### Results for crystals of space group I-4m2: bulk modulus and elastic constant C33

For 14 crystals of space group I-4m2, we calculated the bulk modulus and elastic constant C33 with SevenNet-l3i5, using SevenNet. The results are collected in the table below.

| crystal | bulk modulus (GPa) | C33 (GPa) |
|---|---|---|
| Hf2TiNbN4 | 270 | 486 |
| YTaSi2O8 | 206 | 454 |
| HfSi2SnO8 | 201 | 418 |
| ZrSi2SnO8 | 194 | 409 |
| LaTaGe2O8 | 162 | 373 |
| MnCoB2 | 243 | 328 |
| YSc2InN4 | 173 | 300 |
| AlCuPt2 | 187 | 228 |
| GdPdRuSi2 | 145 | 209 |
| NdFeCoGe2 | 116 | 151 |
| Al5Sb3As2 | 56 | 84 |
| Ge4Sn | 56 | 82 |
| Li2LuInO4 | 94 | 70 |
| Cd2HgSe2S | 47 | 58 |

Broadly, where the bulk modulus is higher, the elastic constant C33 is higher too. MnCoB2 and HfSi2SnO8 run against this pattern. MnCoB2 has the higher bulk modulus (243 GPa vs. 201 GPa), and still its elastic constant C33, 328 GPa, is lower than the 418 GPa found for HfSi2SnO8.